## Comparing lattice parameter a and formation energy across crystals of space group P-6m2

To get a feel for how such data can be read, we start from a table of 7 crystals of space group P-6m2. Their lattice parameter a and formation energy were calculated with PBEsol+SOC in VASP.

\begin{tabular}{lrr}
\hline
crystal & a (Å) & formation energy (eV/atom) \\
\hline
Mg4As2Se & 4.50 & -0.5782 \\
NbWC2 & 2.96 & -0.1714 \\
Mg4As2Te & 4.62 & -0.4165 \\
NbAlC2 & 3.10 & 0.1298 \\
Mg4As2S & 4.44 & -0.6355 \\
HfNbC2 & 3.12 & -0.1731 \\
TaNbC2 & 3.03 & -0.1856 \\
\hline
\end{tabular}

Of all the crystals listed, Mg4As2Te has the largest lattice parameter a (4.62 Å) and NbWC2 the smallest (2.96 Å). In most cases, the crystal with the larger lattice parameter a of a pair is also the one whose formation energy is lower, so one property tends to fall as the other rises.

The comparison of Mg4As2Te with Mg4As2S goes against the trend. Although Mg4As2Te has the larger lattice parameter a of the two, 4.62 Å rather than 4.44 Å, its formation energy is higher: -0.4165 eV/atom against -0.6355 eV/atom. Going down a group of the periodic table, the lattice parameter a grows steadily in the series Mg4As2S 4.44 Å, Mg4As2Se 4.50 Å, Mg4As2Te 4.62 Å.